## Crystals that contain lanthanum: minimum direct gap and formation energy from calculation

This table reports the minimum direct gap and formation energy of 8 crystals that contain lanthanum, calculated with PBEsol using GPAW. Unlike the other columns, the mean atomic mass comes from the formula alone, not from the calculations.

\begin{tabular}{lrrr}
\hline
crystal & minimum direct gap (eV) & formation energy (eV/atom) & mean atomic mass (u) \\
\hline
Ba2LaVO6 (C2/m) & 1.63 & -2.866 & 56.05 \\
NaLaZr2O6 (Amm2) & 3.63 & -3.234 & 44.03 \\
LaYAl2O6 (P-3m1) & 3.70 & -3.192 & 37.78 \\
La5YO9 (P3m1) & 3.77 & -3.469 & 61.83 \\
LaLuAl2O6 (I-42m) & 3.79 & -3.313 & 46.38 \\
NaLaSn2O6 (P4/mmm) & 2.30 & -2.169 & 49.53 \\
LaLuAl2O6 (R32) & 4.91 & -3.318 & 46.38 \\
LaBiSe2O (P4/nmm) & 0.60 & -1.743 & 104.37 \\
\hline
\end{tabular}

In most cases, a higher formation energy goes together with a smaller minimum direct gap. One deviation concerns LaYAl2O6 and NaLaZr2O6, where the formation energy is higher for LaYAl2O6 (-3.192 eV/atom, compared with -3.234 eV/atom for NaLaZr2O6) but the minimum direct gap of LaYAl2O6 (3.70 eV) is larger than that of NaLaZr2O6 (3.63 eV). The 3 crystals that contain aluminium have a mean minimum direct gap of 4.13 eV, compared with 2.39 eV for the rest. Across the table, the minimum direct gap ranges from 0.60 eV for LaBiSe2O to 4.91 eV for LaLuAl2O6 (R32).